Calculated substitution energy and density of states near the Fermi level for arsenic-doped crystals

This table covers 12 arsenic-doped crystals. Listed are substitution energy and density of states near the Fermi level, calculated at the PBE level with CP2K.

| crystal | crystal structure | defect | substitution energy (eV) | DOS within 0.4 eV of the Fermi level (states/eV per atom) |
|---|---|---|---|---|
| BaAl2P2 | P6_3/mmc | As-doped, cell of 30 atoms | 0.16 | 0.09 |
| Ga3SbS4 | I4/mmm | As-doped, cell of 32 atoms | 0.10 | 0.38 |
| PtSi | Pnma | As-doped, cell of 32 atoms | 1.15 | 0.28 |
| PdPtSi2 | P4mm | As-doped, cell of 32 atoms | 1.14 | 0.26 |
| La4BiSb | I4mm | As-doped, cell of 30 atoms | −0.12 | 1.11 |
| PdPtSi | half-Heusler | As-doped, cell of 24 atoms | 1.51 | 0.47 |
| NbSnS2 | P6_3/mmc | As-doped, cell of 32 atoms | 0.59 | 0.33 |
| Si3Sn | C2/m | As-doped, cell of 32 atoms | −0.52 | 0.20 |
| NiPdSiGe | Pmn2_1 | As-doped, cell of 32 atoms | 0.58 | 0.34 |
| NiSi2 | fluorite | As-doped, cell of 24 atoms | 0.71 | 0.29 |
| Ti3Sb | Pm-3n | As-doped, cell of 32 atoms | −0.57 | 1.48 |
| ZrHf2TiSi4 | Pm | As-doped, cell of 32 atoms | 0.42 | 0.34 |

Values of substitution energy range from −0.57 eV for As-doped Ti3Sb to 1.51 eV for As-doped PdPtSi. The data show no consistent pattern between density of states near the Fermi level and substitution energy. The 3 entries that contain platinum have an average substitution energy of 1.27 eV, compared with 0.15 eV for all other entries. The defects carry no charge. Atoms removed or added are exchanged with the pure elements.